The following table holds mean nearest-neighbour distance and surface energy of 9 films with (0001) faces, as computed with SevenNet-0+D3(BJ) in SevenNet 0.13.0.

```
crystal,crystal structure,film,mean nearest-neighbour distance (Å),surface energy (J/m²)
SnO2(0001),P3_121,8.3 Å,1.9609,0.8
Ga2O3(0001),R-3c,6.7 Å,1.8769,1.1
Gd2O3(0001),P-3m1,5.8 Å,2.3139,1.1
In2O3(0001),R-3c,9.8 Å,2.0962,1.3
GaInO3(0001),R-3,18.8 Å,1.9984,1.3
GeO2(0001),P3_221,5.7 Å,1.7101,1.8
Al2O3(0001),R-3c,6.6 Å,1.7843,1.9
SiO2(0001),P3_221,7.3 Å,1.5917,2.4
Si3N4(0001),P6_3/m,5.8 Å,1.6596,3.0
```

Si3N4(0001) has the highest surface energy in the table, at 3.0 J/m², and SnO2(0001) the lowest, at 0.8 J/m². The table shows the mean nearest-neighbour distance mostly running against the surface energy: higher surface energy, smaller mean nearest-neighbour distance. Compare In2O3(0001) with SnO2(0001): the surface energy of In2O3(0001) is higher (1.3 J/m² against 0.8 J/m²), and still its mean nearest-neighbour distance is larger, at 2.0962 Å against 1.9609 Å. Likewise, the comparison of GaInO3(0001) with Ga2O3(0001) runs against the tendency. GaInO3(0001) has the higher surface energy, 1.3 J/m² compared with 1.1 J/m², but its mean nearest-neighbour distance of 1.9984 Å is larger than the 1.8769 Å we compute for Ga2O3(0001).